The table lists 11 crystals of space group I-43d together with their volume per atom, formation energy and density, as calculated with PET-OMat-S in UPET. The mean atomic mass needs no calculation, since the formula fixes it.

| crystal | volume per atom (Å³) | formation energy (eV/atom) | density (g/cm³) | mean atomic mass (u) |
|---|---|---|---|---|
| Sn3N4 | 15.27 | 0.2757 | 6.40 | 59 |
| Si3P4 | 18.78 | 0.0111 | 2.63 | 30 |
| Ge3N4 | 11.65 | -0.0449 | 5.58 | 39 |
| Lu2C3 | 12.80 | -0.3177 | 10.01 | 77 |
| Y2C3 | 13.99 | -0.3380 | 5.08 | 43 |
| La4Pb3 | 34.94 | -0.6363 | 7.99 | 168 |
| Hf3As4 | 19.30 | -0.7647 | 10.27 | 119 |
| Sr4Bi3 | 38.27 | -0.8674 | 6.06 | 140 |
| Hf3P4 | 17.18 | -0.9978 | 9.11 | 94 |
| Si3N4 | 9.76 | -1.0660 | 3.41 | 20 |
| La4Sb3 | 32.65 | -1.1367 | 6.69 | 132 |

Where the volume per atom is larger, the mean atomic mass is usually higher too. Compare Si3P4 with Lu2C3. The volume per atom is larger for Si3P4 (18.78 Å³ against 12.80 Å³), but the mean atomic mass of Si3P4 is lower (30 u against 77 u).